### Results for crystals that contain oxygen: band gap and refractive index

The values in the table come from LDA calculations in Quantum ESPRESSO and give the band gap and refractive index of 9 crystals that contain oxygen. We use crystal structures that were relaxed beforehand with PBEsol. We take the mean atomic mass directly from the formula rather than from the calculations.

```
crystal  structure  mean atomic mass (u)  band gap (eV)  long-wavelength refractive index
SiO2        P3_221                 20.03          5.599                             1.580
MgO      rock salt                 20.15          4.696                             1.796
MgZnO2      P4/mmm                 30.42          1.602                             2.073
SrHfO3         R3m                 62.82          3.760                             2.090
YClO        P4/nmm                 46.79          4.814                             2.109
HfO2      P4_2/mnm                 70.16          3.904                             2.155
Cs2O          R-3m                 93.94          0.818                             2.183
NaSbO2        P4mm                 44.19          1.128                             2.569
LaCuSO      P4/nmm                 62.63          1.551                             2.774
```

The table shows a general tendency for the band gap to decrease as the refractive index increases, although not in every case. An exception is YClO: its refractive index of 2.109 is higher than that of MgZnO2 (2.073), while its band gap of 4.814 eV is larger than that of MgZnO2 (1.602 eV).

With LDA, band gaps typically come out smaller than in measurements.